# Surface energy and mean nearest-neighbour distance for a set of films with (111) faces that contain nickel

We calculated the surface energy and mean nearest-neighbour distance for 7 films with (111) faces that contain nickel using EAM in LAMMPS, and the results are gathered in the table.

| crystal | crystal structure | film | surface energy (J/m²) | mean nearest-neighbour distance (Å) |
|---|---|---|---|---|
| Fe3Ni(111) | Cu3Au type | 4.0 Å | 1.607 | 2.4390 |
| Al3Ni(111) | Cu3Au type | 6.7 Å | 1.265 | 2.6198 |
| NiCu3(111) | Cu3Au type | 8.2 Å | 1.540 | 2.5176 |
| NiAg3(111) | Cu3Au type | 4.5 Å | 1.008 | 2.6553 |
| FeNi3(111) | Cu3Au type | 6.1 Å | 1.663 | 2.4894 |
| Ni(111) | fcc | 4.1 Å | 1.436 | 2.4717 |
| NiAu3(111) | Cu3Au type | 9.1 Å | 1.040 | 2.6989 |

Crystals with a higher surface energy tend to have a smaller mean nearest-neighbour distance, though the trend has exceptions. NiCu3(111) runs against this trend. Its surface energy is higher than that of Ni(111) (1.540 J/m² against 1.436 J/m²), yet its mean nearest-neighbour distance is larger (2.5176 Å against 2.4717 Å).